**Computed formation energy and density of states near the Fermi level of crystals that contain germanium**

We calculated the formation energy and density of states near the Fermi level of 10 crystals that contain germanium with PBEsol, using VASP 6.6.1, and collected the results in the table below.

```
crystal              formation energy (eV/atom)  DOS within 0.2 eV of the Fermi level (states/eV per atom)
LaGe (Pnma)                              −0.871                                                        0.9
Sr2Ag2SiGe (Pmm2)                        −0.400                                                        0.4
V4Ge5Sn (Imm2)                            0.098                                                        0.8
Co3Pd2Si3Ge2 (Cmmm)                      −0.294                                                        0.5
CoPtSiGe (Pm)                            −0.572                                                        0.3
PdSiGe (P4/nmm)                          −0.003                                                        0.5
Ti2V2Si3Ge (Pmm2)                        −0.442                                                        0.6
YGe (Cmcm)                               −0.972                                                        0.5
GeSnSeC (R3m)                             0.710                                                        0.4
NiPdSiGe (Pmm2)                          −0.408                                                        0.3
```

For this set of crystals, knowing the density of states near the Fermi level tells us little about the formation energy.